Results for crystals of space group R-3m that contain phosphorus: formation energy, mean nearest-neighbour distance and c-axis lattice thermal conductivity at 300 K

For 7 crystals of space group R-3m that contain phosphorus, the following table gives the formation energy, mean nearest-neighbour distance and c-axis lattice thermal conductivity at 300 K as calculated with PET-OMat-S in UPET.

```
crystal,formation energy (eV/atom),mean nearest-neighbour distance (Å),c-axis lattice thermal conductivity at 300 K (W/(m K))
Ca2PCl,-1.7448,2.89,1.3
Ba2PBr,-1.6361,3.29,0.8
Ca2PBr,-1.6257,2.93,1.3
Ba2PI,-1.4960,3.35,0.8
Ca2PI,-1.4691,3.00,1.5
K4BeP2,-0.3934,2.75,1.2
BP,-0.3327,1.87,304.4
```

- The c-axis lattice thermal conductivity at 300 K and the mean nearest-neighbour distance largely run against each other: a higher c-axis lattice thermal conductivity at 300 K usually comes with a smaller mean nearest-neighbour distance.
- The tendency does not hold for Ca2PI and K4BeP2. With 1.5 W/(m K) against 1.2 W/(m K), Ca2PI has the higher c-axis lattice thermal conductivity at 300 K, yet its mean nearest-neighbour distance is larger: 3.00 Å against 2.75 Å.
- The mean nearest-neighbour distance is largest for Ba2PI, at 3.35 Å, and smallest for BP, at 1.87 Å.